We calculated the mean nearest-neighbour distance and density of 14 crystals of space group R3m with MACE-MPA-0+D3(BJ) in MACE and list the results below.

| crystal | mean nearest-neighbour distance (Å) | density (g/cm³) |
|---|---|---|
| Si4SnC5 | 1.90 | 4.2 |
| CaZnO2 | 2.05 | 3.8 |
| Al2PN | 2.05 | 2.8 |
| Ga2PN | 2.09 | 4.9 |
| MgZnBrN | 2.28 | 5.3 |
| In2PN | 2.30 | 5.6 |
| ZnS | 2.33 | 4.1 |
| Al5SbAs2P2 | 2.41 | 3.4 |
| AlGaIn3P5 | 2.44 | 4.2 |
| In4AsP3 | 2.57 | 4.9 |
| InSe | 2.66 | 5.3 |
| CdHgTeSe | 2.72 | 6.7 |
| GaSbTeSe2 | 2.74 | 6.3 |
| YBiTe3 | 3.04 | 6.8 |

No crystal in the table exceeds YBiTe3 in density, at 6.8 g/cm³, and none falls below Al2PN, at 2.8 g/cm³. Crystals with a larger mean nearest-neighbour distance tend to have a higher density as well. Compared with Ga2PN, Al5SbAs2P2 has a larger mean nearest-neighbour distance (2.41 Å against 2.09 Å) but a lower density (3.4 g/cm³ against 4.9 g/cm³), contrary to the trend. The crystals Al2PN 2.8 g/cm³, Ga2PN 4.9 g/cm³, In2PN 5.6 g/cm³ differ only in one element, taken from successive rows of the same group, and their density increases throughout. A mean density of 6.6 g/cm³ is found for the 3 crystals that contain tellurium, compared with 4.4 g/cm³ for all others.